**Formation energy, maximum zone-centre phonon frequency without LO shift, density and mean nearest-neighbour distance of crystals of space group Pnma that contain selenium: calculated values**

For 6 crystals of space group Pnma that contain selenium I computed the formation energy, maximum zone-centre phonon frequency without LO shift, density and mean nearest-neighbour distance with rVV10 in the unnamed plane-wave code. The table gives the results.

```json
[
  {"crystal": "Ga2Se3", "formation energy (eV/atom)": -0.447, "max. phonon at Γ, no LO shift (cm⁻¹)": 292.40, "density (g/cm³)": 4.680, "mean nearest-neighbour distance (Å)": 2.448},
  {"crystal": "As2Se3", "formation energy (eV/atom)": -0.088, "max. phonon at Γ, no LO shift (cm⁻¹)": 249.76, "density (g/cm³)": 4.987, "mean nearest-neighbour distance (Å)": 2.505},
  {"crystal": "GeSe", "formation energy (eV/atom)": -0.266, "max. phonon at Γ, no LO shift (cm⁻¹)": 209.19, "density (g/cm³)": 5.020, "mean nearest-neighbour distance (Å)": 2.617},
  {"crystal": "Sb2Se3", "formation energy (eV/atom)": -0.247, "max. phonon at Γ, no LO shift (cm⁻¹)": 205.51, "density (g/cm³)": 5.529, "mean nearest-neighbour distance (Å)": 2.717},
  {"crystal": "Sc2Se3", "formation energy (eV/atom)": -1.591, "max. phonon at Γ, no LO shift (cm⁻¹)": 257.67, "density (g/cm³)": 4.986, "mean nearest-neighbour distance (Å)": 2.775},
  {"crystal": "SnSe", "formation energy (eV/atom)": -0.470, "max. phonon at Γ, no LO shift (cm⁻¹)": 173.30, "density (g/cm³)": 5.689, "mean nearest-neighbour distance (Å)": 2.813}
]
```

As a tendency, I see a higher density in the crystals whose mean nearest-neighbour distance is larger. This does not hold for Sc2Se3 and GeSe. With 2.775 Å against 2.617 Å, Sc2Se3 has the larger mean nearest-neighbour distance, yet its density is lower: 4.986 g/cm³ against 5.020 g/cm³. At the top of the range in mean nearest-neighbour distance is SnSe with 2.813 Å, at the bottom Ga2Se3 with 2.448 Å.